This section reports calculated gap between filled and empty levels and maximum atomic spin moment for 8 nitrogen vacancies. All values were obtained with LDA as implemented in SIESTA 5.4.2. All calculations were performed on structures that had been relaxed beforehand with PBEsol.

| crystal | crystal structure | defect | gap between filled and empty levels (eV) | max. spin moment of an atom (μB) |
|---|---|---|---|---|
| NaNO3 | R-3c | N vacancy, cell of 39 atoms | 0.95 | 0.369 |
| MgSiN2 | Pna2_1 | N vacancy (site 1 of 2), cell of 31 atoms | 0.24 | 0.271 |
| Zr3Si3N8 | R3 | N vacancy (next to 2 Si), cell of 27 atoms | 0.06 | 0.176 |
| Si5GeN8 | I-4 | N vacancy (next to 1 Ge and 2 Si), cell of 27 atoms | 0.03 | 0.269 |
| Si3Ge3N8 | R3 | N vacancy (next to 3 Si), cell of 27 atoms | 0.00 | 0.188 |
| Si3N4 | I-43d | N vacancy, cell of 27 atoms | 0.00 | 0.198 |
| HfSi5N8 | I-4 | N vacancy (next to 3 Si), cell of 27 atoms | 0.00 | 0.371 |
| Al3GaB2N6 | Cm | N vacancy (site 6 of 6), cell of 35 atoms | 0.00 | 0.306 |

Sorting the crystals by gap between filled and empty levels does not bring out any consistent trend in the maximum atomic spin moment.